The table below lists the transverse speed of sound, formation energy and volume per atom of 7 crystals that contain nitrogen, which I calculated with PET-MAD-S 1.6+D3(BJ) in UPET 0.3.1.

| crystal | structure | transverse speed of sound (km/s) | formation energy (eV/atom) | volume per atom (Å³) |
|---|---|---|---|---|
| Sc4GaN5 | R3m | 3.591 | −1.6465 | 13.66 |
| GeSn2N4 | P2_1/m | 2.660 | 0.0579 | 15.13 |
| YScN2 | P4/nmm | 5.168 | −2.1298 | 12.97 |
| InBPN | P3m1 | 3.294 | −0.2840 | 13.70 |
| SrCa2AsN | P4/mmm | 3.614 | −1.2667 | 22.59 |
| Sc3AlIn2N6 | Cm | 4.798 | −1.3502 | 11.09 |
| Al4GaInN6 | P1 | 4.914 | −1.2495 | 11.23 |

Of all the crystals in the table, YScN2 came out with the highest transverse speed of sound, 5.168 km/s, while GeSn2N4 came out with the lowest transverse speed of sound, 2.660 km/s. Crystals with a higher formation energy mostly had a lower transverse speed of sound.

One exception was Al4GaInN6: its formation energy was higher than that of Sc4GaN5 (−1.2495 eV/atom against −1.6465 eV/atom), yet its transverse speed of sound was higher (4.914 km/s against 3.591 km/s). Averaged over the 3 crystals that contain scandium, the transverse speed of sound was 4.519 km/s. For the others the mean was 3.620 km/s. A close pair in formation energy was SrCa2AsN and Al4GaInN6, at −1.2667 eV/atom and −1.2495 eV/atom. Their transverse speed of sound was not close at all: 3.614 km/s and 4.914 km/s.